For 9 point defects in crystals that contain titanium, the maximum shift of a host atom and gap between filled and empty levels were calculated with PBE in GPAW 26.7.0. The results are given in the following table.

| crystal | crystal structure | defect | max. shift of a host atom (Å) | gap between filled and empty levels (eV) |
|---|---|---|---|---|
| ZrHfTi2O8 | Pm | Hf-on-Ti antisite (site 1 of 2), cell of 24 atoms | 0.4 | 3.459 |
| Ti2Si3C5 | P3m1 | C vacancy (site 2 of 5), cell of 29 atoms | 0.2 | 0.000 |
| HfTiS4 | Pc | Hf-on-Ti antisite, cell of 24 atoms | 0.1 | 0.651 |
| Ti7NiSi8 | Cm | Si vacancy (site 6 of 6), cell of 31 atoms | 0.3 | 0.000 |
| TiSiC2 | P6_3mc | Si vacancy, cell of 31 atoms | 1.8 | 0.598 |
| HfTiO4 | P2_1/m | H interstitial, cell of 25 atoms | 0.2 | 0.000 |
| Ti3MnO8 | P6_3mc | O vacancy (site 2 of 4), cell of 23 atoms | 0.3 | 0.000 |
| TiPtGe | half-Heusler | Pt vacancy, cell of 23 atoms | 0.2 | 0.614 |
| TiPtSi | half-Heusler | Pt vacancy, cell of 23 atoms | 0.3 | 0.631 |

For the 3 crystals in the table that contain hafnium, the mean gap between filled and empty levels amounts to 1.370 eV. The remaining crystals average 0.307 eV. Within this set of crystals, the gap between filled and empty levels shows no evident dependence on the maximum shift of a host atom.